Crystals of space group P-6m2, effective electron mass and band gap

For 7 crystals of space group P-6m2, effective electron mass and band gap were calculated with PBEsol in GPAW, and the table gives the results. Relaxation of the structures was done earlier, with rev-vdW-DF2. The mean atomic masses are fixed by the formulas and were not calculated.

```
crystal  electron mass (mₑ)  mean atomic mass (u)  band gap (eV)
Al2PN                  0.15                    25            0.4
MgPbSeS                0.40                    86            1.0
WMoTe4                 0.45                   132            0.7
W3MoTe8                0.46                   139            0.7
In2PI                  0.53                    97            0.3
In2PBr                 0.56                    85            0.4
BN                     0.83                    12            4.2
```

The largest effective electron mass is that of BN, at 0.83 mₑ, and the smallest is that of Al2PN, at 0.15 mₑ. No clear link between mean atomic mass and effective electron mass appears here.